# Band gaps across crystals that contain sulfur

Below you'll find band gaps for 12 crystals that contain sulfur. These are calculated values. I used GPAW with r2SCAN. The structures were relaxed first, with PBE. These calculations used them as they were. The mean atomic mass follows from the formula alone. The calculations don't give it.

| crystal | mean atomic mass (u) | band gap (eV) |
|---|---|---|
| TiS2 (Fd-3m) | 37.33 | 0.00 |
| Hg2TeS (P4/mmm) | 140.21 | 0.00 |
| Hg2SeS (R-3m) | 128.05 | 0.00 |
| Li2CuS2 (P-4m2) | 28.31 | 0.00 |
| Fe4Te3S5 (R3) | 63.87 | 0.19 |
| NaVS2 (R-3m) | 34.51 | 0.22 |
| GaInCu2S4 (I-4) | 54.98 | 0.63 |
| Zn4Te2SeS (Pm) | 78.47 | 0.82 |
| AgGaS2 (I-42d) | 60.43 | 1.36 |
| HfAg4S4 (I-42m) | 82.02 | 1.42 |
| Zn2SeS (R3m) | 60.45 | 1.89 |
| MgSO4 (Cmcm) | 20.06 | 6.34 |

In this set, band gap and mean atomic mass look unrelated.